Substitution energy, distance to the site's neighbours and maximum gap near the Fermi level across point defects in crystals that contain titanium

The table below covers 10 point defects in crystals that contain titanium and gives the substitution energy, distance to the site's neighbours and maximum gap near the Fermi level of each. PBEsol calculations in VASP 6.6.1 supply every value.

```
crystal     crystal structure                      defect  substitution energy (eV)  mean distance to neighbours (Å)  max. gap near the Fermi level (eV)
Mg2TiGeO6                  R3  Si-doped, cell of 40 atoms                     1.048                            1.828                                 3.4
TiO2                    Fd-3m  Ge-doped, cell of 24 atoms                     4.089                            1.741                                 3.4
Sr2ZrTiO6                I4/m  Nb-doped, cell of 40 atoms                     1.936                            1.999                                 2.6
Li5TiP3                  C2/c  Bi-doped, cell of 36 atoms                     3.216                            2.682                                 0.7
BaSrTiSnO6                I-4  Ni-doped, cell of 40 atoms                     8.757                            1.919                                 2.0
ZrTiO4                   P2/c  Hf-doped, cell of 24 atoms                    -0.272                            2.185                                 3.0
Ti2Pt2SiGe                R3m   P-doped, cell of 24 atoms                     0.942                            2.525                                 0.9
KLaTi2O6               P4/mmm  Ba-doped, cell of 40 atoms                     3.751                            2.760                                 1.9
ZrTi3O8                    Pm   V-doped, cell of 24 atoms                     2.392                            1.860                                 2.7
HfTiSi2C4                P3m1  Ga-doped, cell of 32 atoms                     2.034                            2.062                                 0.9
```

Ba-doped KLaTi2O6 has the largest distance to the site's neighbours in the table, at 2.760 Å, and Ge-doped TiO2 has the smallest, at 1.741 Å. In most cases, a crystal whose distance to the site's neighbours is larger has a smaller maximum gap near the Fermi level.

Hf-doped ZrTiO4 and Ni-doped BaSrTiSnO6 run against this tendency: Hf-doped ZrTiO4 has the larger distance to the site's neighbours (2.185 Å against 1.919 Å), yet its maximum gap near the Fermi level is larger (3.0 eV against 2.0 eV). For the 7 crystals that contain oxygen, the distance to the site's neighbours averages 2.042 Å, compared with 2.423 Å for the rest. Defect energies here refer to neutral defects, with atoms exchanged with the pure elements.